Calculated values of band gap, lattice parameter a, lattice parameter b and density are reported here for 9 crystals of space group Pnc2. All calculations used r2SCAN as implemented in VASP 6.6.1.

```
crystal    band gap (eV)  a (Å)  b (Å)  density (g/cm³)
CdWSe4               0.0  6.925  5.556             7.17
ZnWSe4               0.0  6.522  5.484             7.20
ZrSnO4               3.8  5.233  4.915             6.21
WMoC                 0.0  5.217  4.730            12.95
Sc2TaNbO8            3.4  5.028  4.534             5.87
SnSiO4               3.3  4.827  4.479             5.94
TiGeO4               2.9  4.852  4.472             5.25
WSiO4                0.0  5.160  4.243             8.22
SiGeO4               4.2  4.639  4.196             5.42
```

Of the crystals listed, 4 contain tungsten. Their mean band gap is 0.0 eV, against 3.5 eV for the others. A higher density mostly goes with a smaller band gap in this table. The tendency does not hold for ZrSnO4 compared with TiGeO4. With density values of 6.21 g/cm³ and 5.25 g/cm³, their band gaps are 3.8 eV and 2.9 eV, so the band gap of ZrSnO4 is larger.